We used GPAW with LDA to calculate the lattice parameter a and density of 7 crystals of space group P-43m that contain oxygen. The table shows the values. The mean atomic mass needs no calculation. It follows from the formula.

| crystal | mean atomic mass (u) | a (Å) | density (g/cm³) |
|---|---|---|---|
| Hf3SnO8 | 65.18 | 5.04 | 10.16 |
| ZrHf3O8 | 62.89 | 5.02 | 9.91 |
| Hf3GeO8 | 61.34 | 4.98 | 9.89 |
| Hf3TiO8 | 59.28 | 4.98 | 9.54 |
| MgZn3O4 | 35.56 | 4.48 | 5.24 |
| NbCu3O4 | 43.44 | 5.02 | 4.57 |
| Mg3ZnO4 | 25.29 | 4.51 | 3.67 |

- Crystals with a larger lattice parameter a mostly have a higher mean atomic mass as well.
- NbCu3O4 and Hf3GeO8 go against this tendency. The lattice parameter a of NbCu3O4 is larger (5.02 Å against 4.98 Å), yet its mean atomic mass is lower (43.44 u against 61.34 u).
- Crystals that contain hafnium (4 of them) have a mean lattice parameter a of 5.00 Å, compared with 4.67 Å for the others.
- Hf3SnO8 has the largest lattice parameter a, at 5.04 Å, and MgZn3O4 the smallest, at 4.48 Å.